# Table of maximum gap near the Fermi level and maximum atomic spin moment for point defects in crystals that contain nitrogen

The table covers 11 point defects in crystals that contain nitrogen. For each one it lists the maximum gap near the Fermi level and maximum atomic spin moment, as calculated in SIESTA with PBE+D3. The structures used here had already been relaxed with another method, PBEsol.

| crystal | crystal structure | defect | max. gap near the Fermi level (eV) | max. spin moment of an atom (μB) |
|---|---|---|---|---|
| SiGe5N8 | F-43m | Ga-doped, cell of 28 atoms | 1.97 | 0.121 |
| Ge3N4 | I-43d | N vacancy, cell of 27 atoms | 0.89 | 0.149 |
| La2Si3N4O3 | P-42_1m | 16.7% B | 2.48 | 0.172 |
| Al5Ga3N8 | P3m1 | 11.1% Pb | 1.41 | 0.221 |
| InBiC3N6 | R3c | Sn-doped, cell of 44 atoms | 1.32 | 0.266 |
| Si3Ge3N8 | R3 | N vacancy (next to 1 Ge and 2 Si), cell of 27 atoms | 0.98 | 0.364 |
| AlN | wurtzite | 6.25% C | 3.59 | 0.515 |
| GaAl3N4 | P-43m | Al vacancy, cell of 31 atoms | 2.49 | 0.551 |
| GaN | wurtzite | N interstitial, cell of 37 atoms | 0.40 | 0.557 |
| GaAlN2 | Cm | Ga vacancy (site 3 of 3), cell of 35 atoms | 2.21 | 0.634 |
| Al2GaInN4 | Pmm2 | Ga vacancy, cell of 31 atoms | 1.06 | 0.655 |

Knowing the maximum gap near the Fermi level of a crystal here tells you little about its maximum atomic spin moment. A similar maximum gap near the Fermi level does not mean a similar maximum atomic spin moment. For La2Si3N4O3 with 16.7% B the values are 2.48 eV and 0.172 μB, for the Al vacancy in GaAl3N4 they are 2.49 eV and 0.551 μB. If we split the table, the 5 crystals that contain aluminium average 2.15 eV in maximum gap near the Fermi level, and the rest average 1.34 eV. If we sort the table by maximum gap near the Fermi level, AlN with 6.25% C comes out on top with 3.59 eV and the N interstitial in GaN at the bottom with 0.40 eV.